## Table of density, mean nearest-neighbour distance and formation energy for crystals of three elements

The table holds calculated density, mean nearest-neighbour distance and formation energy. It covers 6 crystals of three elements. The calculations used PBE in VASP 6.6.1. Unlike the other columns, the mean atomic mass follows from the formula.

| crystal | density (g/cm³) | mean atomic mass (u) | mean nearest-neighbour distance (Å) | formation energy (eV/atom) |
|---|---|---|---|---|
| GeC2N4 (Pn-3m) | 1.54 | 22 | 1.290 | 0.22 |
| NbVO4 (Pmmm) | 5.15 | 35 | 1.993 | −2.47 |
| LaScO3 (Pmm2) | 5.07 | 46 | 2.187 | −3.25 |
| HfCd2O4 (Pbam) | 8.23 | 67 | 2.145 | −2.07 |
| Zn3Hg2O5 (R3m) | 7.78 | 68 | 2.051 | −0.88 |
| CaSn2Pb (P4/mmm) | 7.08 | 121 | 3.425 | −0.36 |

In most cases a larger mean nearest-neighbour distance goes with a higher mean atomic mass. This is a tendency, not a law. Compare LaScO3 and Zn3Hg2O5. The mean nearest-neighbour distance of LaScO3 is larger: 2.187 Å against 2.051 Å. But its mean atomic mass is lower: 46 u against 68 u. The mean nearest-neighbour distance ranges from 1.290 Å for GeC2N4 to 3.425 Å for CaSn2Pb. PBE slightly overestimates volumes as a rule. This makes densities slightly too low.